We calculated the band gaps of 7 crystals of space group P-3m1 that contain oxygen using LDA as implemented in SIESTA 5.4.2. The table below collects the values. The structures used here had first been relaxed with PBE. The mean atomic mass in the table was not a result of the calculations. It followed directly from the chemical formula.

| crystal | band gap (eV) | mean atomic mass (u) |
|---|---|---|
| ZrGe3Sn2O9 | 1.837 | 46 |
| Sr3Nb2ZnO9 | 2.739 | 44 |
| Sr3MgNb2O9 | 2.635 | 41 |
| Ni2CuO3 | 0.000 | 38 |
| Mg3ZrSn2O9 | 1.285 | 36 |
| Mn2NiO3 | 0.580 | 36 |
| NaTi2O3 | 0.000 | 28 |

The mean atomic mass and the band gap tended to go up together in this table. Not every pair followed this tendency. Ni2CuO3 had the higher mean atomic mass (38 u against 36 u for Mg3ZrSn2O9), yet its band gap was smaller: 0.000 eV against 1.285 eV.